**Point defects in crystals that contain carbon: defect formation energy and density of states near the Fermi level**

The table lists the defect formation energy and density of states near the Fermi level of 9 point defects in crystals that contain carbon, calculated with PBE in VASP.

```
crystal	crystal structure	defect	defect formation energy (eV)	DOS within 0.4 eV of the Fermi level (states/eV per atom)
TaC	P6_3mc	C interstitial, cell of 37 atoms	1.81	0.383
ZrHfC2	R-3m	Hf vacancy, cell of 27 atoms	9.19	0.301
Ta6C2N	P312	C vacancy (site 2 of 2), cell of 26 atoms	2.31	0.382
Sc3AlC	Pm-3m	C-on-Al antisite, cell of 40 atoms	3.30	0.345
Nb2InC	P6_3/mmc	Nb-on-In antisite, cell of 32 atoms	0.64	0.449
Ti2HgC2	P4mm	C interstitial, cell of 41 atoms	1.90	0.338
WSiC2	P3m1	Si-on-C antisite (next to 1 Si and 3 W), cell of 32 atoms	1.49	0.276
Ta3NbC4	P4/mmm	Ta vacancy (site 2 of 2), cell of 31 atoms	4.17	0.314
TaSiC2	P3m1	Si-on-Ta antisite (site 2 of 2), cell of 32 atoms	0.57	0.305
```

The defect formation energy ranges from 0.57 eV for the Si-on-Ta antisite in TaSiC2 to 9.19 eV for the Hf vacancy in ZrHfC2. The table reveals no clear link between the defect formation energy and the density of states near the Fermi level.